Maximum zone-centre phonon frequency without LO shift, mean nearest-neighbour distance, density and formation energy for a set of crystals of space group P-6m2

The table below lists the maximum zone-centre phonon frequency without LO shift, mean nearest-neighbour distance, density and formation energy of 17 crystals of space group P-6m2, as calculated with SevenNet-l3i5 in SevenNet.

```
crystal	max. phonon at Γ, no LO shift (cm⁻¹)	mean nearest-neighbour distance (Å)	density (g/cm³)	formation energy (eV/atom)
In2CdGeO6	712.9	2.016	6.253	-1.306
TaV2C3	697.9	2.039	7.516	-0.303
CsAl2AgO4	642.0	2.099	5.496	-1.798
Sc2ZnPbO6	636.3	2.064	5.856	-2.120
TaNbPC	486.8	2.316	7.799	-0.178
ScV2BrN2	439.2	2.140	5.091	-0.870
Sc2GaAs2P	384.9	2.496	3.802	-0.594
Sc2InAs2P	369.7	2.575	4.043	-0.593
Sc2TlAs2P	339.6	2.550	4.896	-0.492
Zn3AsP	320.6	2.428	4.868	-0.157
Al2Co3Ru3	319.4	2.593	8.638	-0.136
Sr2Cd5Co5	315.0	2.703	7.003	0.069
CrNi3	313.4	2.490	8.595	0.009
Ni4SiSn	301.5	2.385	8.539	-0.276
Ti3Mn3Sn2	240.6	2.725	7.055	-0.166
PdIrRe6	221.1	2.700	19.666	-0.146
GaRu6Sn	217.5	2.725	11.121	0.101
```

For most entries, a higher formation energy is accompanied by a lower maximum zone-centre phonon frequency without LO shift. TaV2C3 and ScV2BrN2 run against this tendency. Although TaV2C3 has the higher formation energy (−0.303 eV/atom, compared with −0.870 eV/atom for ScV2BrN2), its maximum zone-centre phonon frequency without LO shift of 697.9 cm⁻¹ is higher than the 439.2 cm⁻¹ of ScV2BrN2. Another deviation is observed for TaNbPC relative to Sc2InAs2P. The formation energy of TaNbPC is higher (−0.178 eV/atom versus −0.593 eV/atom), whereas the maximum zone-centre phonon frequency without LO shift of TaNbPC, at 486.8 cm⁻¹, is higher than that of Sc2InAs2P, at 369.7 cm⁻¹. GaRu6Sn is found to have the highest formation energy in the table (0.101 eV/atom), while Sc2ZnPbO6 has the lowest (−2.120 eV/atom). The mean formation energy is −1.741 eV/atom among the 3 crystals that contain oxygen and −0.267 eV/atom among those that do not. Calculations of this kind do not show whether all of these crystals can be made, and some of them exist only on paper.